For this exercise, 8 crystals that contain scandium were calculated with PBE in SIESTA 5.4.2, and the table gives their density of states near the Fermi level, net spin moment per atom and degree of spin polarisation near the Fermi level. A relaxation with PBEsol preceded these calculations and provided the crystal structures. The mean atomic mass in the table is simply derived from the formula of each crystal.

```
crystal             mean atomic mass (u)  DOS within 0.2 eV of the Fermi level (states/eV per atom)  net moment per atom (μB)  degree of spin polarisation (%)
ScHfFe4 (F-43m)                       74                                                        0.7                       1.0                               19
ScFe2BiO6 (R3)                        46                                                        0.5                       0.6                              100
ScFeGe (P-62m)                        58                                                        1.0                       0.6                               48
ScVAs2 (R-3m)                         61                                                        0.9                       0.4                               79
Sc2CoGeN4 (P-6m2)                     35                                                        0.5                       0.3                               74
ScTiAl2O6 (R3)                        24                                                        0.5                       0.1                              100
Sc2NiGeN4 (P-6m2)                     35                                                        0.6                       0.1                               53
ScTi2BiO6 (P4/mmm)                    45                                                        0.8                       0.1                               23
```

If we separate the 3 crystals that contain iron from the rest, the mean net spin moment per atom is 0.7 μB for the first group and 0.2 μB for the second. Crystals with a larger net spin moment per atom mostly have a higher mean atomic mass as well. A case that runs against it is ScFe2BiO6, whose net spin moment per atom of 0.6 μB exceeds the 0.4 μB of ScVAs2, while its mean atomic mass of 46 u is lower than the value for ScVAs2, 61 u.